What follows are calculated maximum atomic spin moments for 9 crystals of space group P-1 that contain oxygen. I did the calculations in VASP at the PBEsol level. The mean atomic mass is not something I calculated. It follows directly from the formula.

```
crystal     max. spin moment of an atom (μB)  mean atomic mass (u)
LiMnO2                                  3.42                  23.5
LiMn3CrO8                               2.70                  27.1
V2NiO6                                  1.39                  28.5
V2CuO6                                  0.54                  29.0
Mn3OF5                                  4.52                  30.6
MnCuO2                                  3.47                  37.6
Li2NiW2O8                               1.53                  43.7
MgMnW2O8                                4.29                  47.9
HfTiTaRuO8                              0.79                  53.0
```

Maximum atomic spin moment and mean atomic mass don't seem to be connected here in any obvious way. I averaged the maximum atomic spin moment separately: 3.68 μB for the 5 crystals that contain manganese, and 1.06 μB for the rest.

Keep in mind that a calculation like this does not show whether each crystal can be made, and a few exist only on paper.